### Table of mean nearest-neighbour distance, surface energy and density of states near the Fermi level for films that contain tungsten

The table below lists the mean nearest-neighbour distance, surface energy and density of states near the Fermi level of 10 films that contain tungsten, all calculated with PBEsol in GPAW.

```
crystal,crystal structure,film,mean nearest-neighbour distance (Å),surface energy (J/m²),DOS within 0.2 eV of the Fermi level (states/eV per atom)
NbW(100),Cmmm,4.8 Å,2.653,3.544,1.40
TaW3Si8(010),Cmmm,7.9 Å,2.536,2.583,0.61
HfW(110),CsCl type,14.0 Å,2.778,2.331,1.42
WSiC2(11-20),R3m,7.7 Å,1.890,2.183,0.41
WSiGe(100),C2/m,12.0 Å,2.605,2.246,0.63
W3Si5Ge(100),Fmm2,4.6 Å,2.545,2.361,0.74
WN(11-20),WC type,10.0 Å,2.134,2.059,0.47
CuW(100),P4/nmm,9.5 Å,2.478,2.721,0.59
NbWSi2Ge2(100),C2/m,16.3 Å,2.614,1.954,0.47
WMoN2(100),Imm2,8.5 Å,2.106,2.176,0.57
```

There is a clear tendency here for a larger mean nearest-neighbour distance to come with a higher density of states near the Fermi level. Compare NbWSi2Ge2(100) with TaW3Si8(010). NbWSi2Ge2(100) has a larger mean nearest-neighbour distance, 2.614 Å against 2.536 Å, and still its density of states near the Fermi level, at 0.47 states/eV per atom, is lower than that of TaW3Si8(010), at 0.61 states/eV per atom. HfW(110) has the highest density of states near the Fermi level in the table, at 1.42 states/eV per atom, and WSiC2(11-20) the lowest, at 0.41 states/eV per atom.